# Computed layer spacing and mean nearest-neighbour distance for sheets that contain chlorine

We calculated the layer spacing and mean nearest-neighbour distance of 9 sheets that contain chlorine. The calculations used LDA and were run in CP2K.

```
crystal                       form  layer spacing (Å)  mean nearest-neighbour distance (Å)
MgCl2                     2 layers             5.5018                                 2.50
TiPbI3Cl3                 2 layers             5.9211                                 2.55
CuSbPCl                   4 layers             6.8382                                 2.49
AlClO                     2 layers             7.6191                                 1.99
Ti2BrN2Cl                 3 layers             7.8292                                 2.15
ZrCl       turned 180°, Cl over Zr             8.6578                                 2.58
YInCl2      turned 180°, Cl over Y             8.6908                                 2.70
YZrCl2                    2 layers             8.8482                                 2.64
ZrNCl                     2 layers             8.9598                                 2.31
```

ZrNCl has the largest layer spacing in the table, 8.9598 Å. MgCl2 has the smallest, 5.5018 Å. Here the layer spacing and the mean nearest-neighbour distance seem unrelated. Neither tracks the other in a clear way. The 3 crystals that contain zirconium have a mean layer spacing of 8.8219 Å. The others have a mean of 7.0667 Å.